**Results for crystals that contain tantalum: mean nearest-neighbour distance and density of states near the Fermi level**

The mean nearest-neighbour distance and density of states near the Fermi level of 9 crystals that contain tantalum were computed in the unnamed code at the r2SCAN+SOC level and are listed here.

<table>
<tr><th>crystal</th><th>structure</th><th>mean nearest-neighbour distance (Å)</th><th>DOS within 0.2 eV of the Fermi level (states/eV per atom)</th></tr>
<tr><td>TaMoN2</td><td>Pmm2</td><td>2.1922</td><td>0.4</td></tr>
<tr><td>TaSi2</td><td>P6_222</td><td>2.5657</td><td>0.3</td></tr>
<tr><td>Ta2Al3Co</td><td>R-3m</td><td>2.5916</td><td>0.8</td></tr>
<tr><td>Ta4Al3</td><td>P6/mmm</td><td>2.6412</td><td>0.7</td></tr>
<tr><td>ZrTaSi</td><td>Fmmm</td><td>2.6740</td><td>0.5</td></tr>
<tr><td>Ti2TaW5</td><td>I4/mmm</td><td>2.7534</td><td>1.1</td></tr>
<tr><td>TaAl2Ru</td><td>I-4m2</td><td>2.7649</td><td>0.4</td></tr>
<tr><td>TaPt3</td><td>Cu3Au type</td><td>2.8064</td><td>1.1</td></tr>
<tr><td>TaNb6</td><td>I4/mmm</td><td>2.8583</td><td>1.5</td></tr>
</table>

TaNb6 has the largest mean nearest-neighbour distance, 2.8583 Å, while TaMoN2 has the smallest, 2.1922 Å. The density of states near the Fermi level and the mean nearest-neighbour distance mostly rise together across the table. Ta2Al3Co and TaAl2Ru run against this tendency: Ta2Al3Co has the higher density of states near the Fermi level (0.8 states/eV per atom against 0.4 states/eV per atom), yet its mean nearest-neighbour distance is smaller, 2.5916 Å against 2.7649 Å.